The values in the table come from BLYP+D4 calculations in VASP and give the density and lattice parameter a of 13 crystals with the rock-salt structure. The column for mean atomic mass comes from the formula alone and not from the calculations.

```
crystal	density (g/cm³)	mean atomic mass (u)	a (Å)
PbTe	7.5	167.4	6.67
HgTe	9.5	164.1	6.13
PbSe	7.5	143.1	6.33
SnTe	6.3	123.2	6.40
PbS	6.9	119.6	6.13
TlF	7.9	111.7	5.73
SnSe	5.5	98.8	6.19
TaC	14.1	96.5	4.49
CdO	7.9	64.2	4.77
SrO	4.9	51.8	5.20
NiO	6.6	37.3	4.23
MgS	2.7	28.2	5.17
AlN	4.2	20.5	4.02
```

In most cases, a crystal with a higher mean atomic mass also has a larger lattice parameter a. HgTe and SnTe go against this tendency: HgTe has the higher mean atomic mass (164.1 u against 123.2 u), yet its lattice parameter a is smaller (6.13 Å against 6.40 Å).